For 6 films with (110) faces, the table gives minimum direct gap and electron affinity. The values come from HISS+SOC calculations that I run in the unnamed plane-wave code. For the structures, I rely on relaxations done with HSE06 before the present calculations.

| crystal | crystal structure | film | minimum direct gap (eV) | electron affinity (eV) |
|---|---|---|---|---|
| CdSiP2(110) | I-42d | 10.0 Å | 2.0 | 4.151 |
| Mg2SbN3(110) | Cmc2_1 | 15.4 Å | 3.1 | 3.525 |
| GaAlSb2(110) | I-42d | 17.4 Å | 1.6 | 3.896 |
| GaAlAs2(110) | I-42d | 18.0 Å | 2.3 | 4.000 |
| Ba4P2O(110) | Cmce | 13.0 Å | 1.6 | 1.204 |
| Bi2SeO6(110) | Ccce | 10.7 Å | 4.2 | 3.793 |

Of all the crystals here, CdSiP2(110) comes out with the largest electron affinity (4.151 eV), while Ba4P2O(110) has the smallest (1.204 eV). In this table, the minimum direct gap does not follow the electron affinity in any clear way.